# Effective hole mass and band gap of crystals that contain tin

The effective hole mass and band gap given here for 8 crystals that contain tin were obtained by calculation, using PBEsol as implemented in GPAW 26.7.0. The geometries were not relaxed with the method used for the values here, but with rev-vdW-DF2. The mean atomic mass needs no calculation. It is given by the formula of each crystal.

| crystal | mean atomic mass (u) | hole mass (mₑ) | band gap (eV) |
|---|---|---|---|
| BaSnO2 (P4mm) | 72 | 0.957 | 0.77 |
| GeSnSeS (Pm) | 76 | 0.497 | 0.70 |
| GeSnS2 (Cc) | 64 | 0.412 | 0.98 |
| GeSnS2 (P1) | 64 | 0.401 | 0.83 |
| Ge3SnSe2S2 (Pm) | 70 | 0.390 | 0.70 |
| Sn4SeS3 (Pm) | 81 | 0.334 | 0.60 |
| Ge3SnSe3S (Pm) | 76 | 0.300 | 0.56 |
| Sn2Pb2Te3Se (Pm) | 139 | 0.204 | 0.37 |

In most cases, a crystal whose band gap is larger has a mean atomic mass that is lower, although there are exceptions. BaSnO2 and Ge3SnSe2S2 go against this tendency. The band gap of BaSnO2 (0.77 eV) is larger than that of Ge3SnSe2S2 (0.70 eV), yet its mean atomic mass (72 u) is higher than the mean atomic mass of Ge3SnSe2S2 (70 u). Among the crystals, 5 contain selenium. Their mean band gap is 0.59 eV, compared with 0.86 eV for the others. The largest band gap in the table belongs to GeSnS2 (Cc), at 0.98 eV. The smallest belongs to Sn2Pb2Te3Se, at 0.37 eV.